Below are density and volume per atom of 9 crystals that contain nickel. All values come from PBE calculations in VASP.

| crystal | structure | density (g/cm³) | volume per atom (Å³) |
|---|---|---|---|
| FeNi2B3 | C2/m | 7.1 | 8.0 |
| MnNiO3 | R-3 | 5.5 | 9.7 |
| NiO | P4_2/mmc | 6.2 | 10.1 |
| Ni3PtSi4 | P2_1 | 7.7 | 13.1 |
| MgMnNi4Sn2 | P4/mmm | 8.0 | 14.3 |
| TiNiPdPtSi4 | Pm | 7.3 | 14.8 |
| NiAg2PtMo4 | Pmm2 | 11.5 | 15.4 |
| NiAu3Sn4 | P2/m | 10.6 | 22.1 |
| NiBi4 | P4/nbm | 10.7 | 27.8 |

The volume per atom ranges from 8.0 Å³ for FeNi2B3 to 27.8 Å³ for NiBi4. The density and the volume per atom largely follow each other: a higher density usually comes with a larger volume per atom. The trend does not hold for FeNi2B3 and MnNiO3. With 7.1 g/cm³ against 5.5 g/cm³, the density of FeNi2B3 is higher, while its volume per atom, 8.0 Å³ against 9.7 Å³, is smaller. Dividing the mean atomic mass (u) by the volume per atom (Å³) and multiplying by 1.6605 gives the density in g/cm³.

PBE usually gives volumes slightly larger than measured, and so densities slightly too low.